For 16 point defects in crystals that contain silicon, the distance to the site's neighbours, change in volume per atom and density of states near the Fermi level were computed with r2SCAN+D3(BJ)-ATM in the unnamed plane-wave code, and the results appear in the table.

| crystal | crystal structure | defect | mean distance to neighbours (Å) | change in volume (%) | DOS within 0.4 eV of the Fermi level (states/eV per atom) |
|---|---|---|---|---|---|
| Si3Ge2C | Cm | B-doped, cell of 36 atoms | 1.685 | -2.657 | 0.063 |
| Si3C | Imm2 | 1.85% B | 1.725 | -1.342 | 0.096 |
| Si5Ge2SnC4 | P3m1 | 20% Ga | 2.064 | 1.751 | 0.096 |
| Si4GeC3 | Amm2 | Sn-doped, cell of 32 atoms | 2.432 | 0.953 | 0.100 |
| Si2GeSnC2 | Imm2 | Ga-doped, cell of 30 atoms | 2.010 | 0.800 | 0.133 |
| TaSiC2 | P3m1 | Ga-doped, cell of 32 atoms | 2.044 | 1.136 | 0.178 |
| TaW2Si6 | C2/m | Hf-doped, cell of 45 atoms | 2.683 | 0.653 | 0.210 |
| PdPtSi2 | P2_1/m | Ge-doped, −3% biaxial strain in the (010) plane, cell of 32 atoms | 2.625 | 0.407 | 0.212 |
| ThCu2Si2 | I4/mmm | La-doped, cell of 25 atoms | 3.170 | 0.521 | 0.246 |
| WSiC2 | P3m1 | Al-doped, cell of 48 atoms | 1.997 | 0.636 | 0.321 |
| HfTiSi2Ge2 | F222 | 12.5% Sc | 2.780 | 0.112 | 0.322 |
| NbWSi2C4 | P3m1 | B-doped, cell of 32 atoms | 2.090 | 0.889 | 0.334 |
| NbSiC2 | P6_3mc | As-doped, cell of 32 atoms | 2.427 | 2.979 | 0.378 |
| ScZnSi | P-6m2 | 25% Ti | 2.842 | -3.338 | 0.384 |
| Ti3IrSi4 | Pm | 6.25% Bi | 2.883 | 4.040 | 0.523 |
| TaV2MoSi4 | Pmm2 | 12.5% Zr | 2.850 | 2.508 | 0.556 |

Broadly, the crystals with the larger distances to the site's neighbours were also those with the higher densities of states near the Fermi level. Not every pair followed this tendency. Sn-doped Si4GeC3 had the larger distance to the site's neighbours (2.432 Å against 1.997 Å for Al-doped WSiC2), yet its density of states near the Fermi level was lower: 0.100 states/eV per atom against 0.321 states/eV per atom. A similar departure appeared when Hf-doped TaW2Si6 was set beside B-doped NbWSi2C4. Although the distance to the site's neighbours of Hf-doped TaW2Si6 was larger, at 2.683 Å to 2.090 Å, its density of states near the Fermi level was lower, at 0.210 states/eV per atom against 0.334 states/eV per atom.